The table lists defect formation energy and maximum gap near the Fermi level for 10 nitrogen vacancies. All values are calculated with r2SCAN in VASP 6.6.1.

```
crystal	crystal structure	defect	defect formation energy (eV)	max. gap near the Fermi level (eV)
Sc8Al2GaInN12	P-1	N vacancy (site 6 of 6), cell of 23 atoms	4.8	0.7
Sc3GaN4	P4/mmm	N vacancy (next to 4 Ga and 2 Sc), cell of 31 atoms	2.3	0.4
SiGe4SnN8	C2/m	N vacancy (next to 3 Ge and 1 Si), cell of 27 atoms	3.0	0.3
ScGaN2	Imma	N vacancy (next to 3 Ga and 3 Sc), cell of 31 atoms	2.8	0.2
Al2InN3	P3m1	N vacancy (site 3 of 6), cell of 47 atoms	1.8	1.3
Li14P2N6O3	P-3	N vacancy, cell of 24 atoms	4.7	1.9
YSc2AlN4	P2/m	N vacancy (next to 1 Al, 3 Sc and 2 Y), cell of 31 atoms	3.9	0.6
Ge2SiN4	Cc	N vacancy (site 4 of 4), cell of 27 atoms	2.8	0.9
Y3Sc2AlN6	P3m1	N vacancy (site 5 of 6), cell of 35 atoms	3.9	0.8
Sc2GaIn2N5	Cm	N vacancy (site 2 of 5), cell of 29 atoms	3.0	1.2
```

The highest defect formation energy belongs to the N vacancy in Sc8Al2GaInN12 at 4.8 eV, the lowest defect formation energy to the N vacancy in Al2InN3 at 1.8 eV. Between maximum gap near the Fermi level and defect formation energy there is no clear trend in these data.

The energies given are for neutral defects, where atoms are exchanged with the pure elements.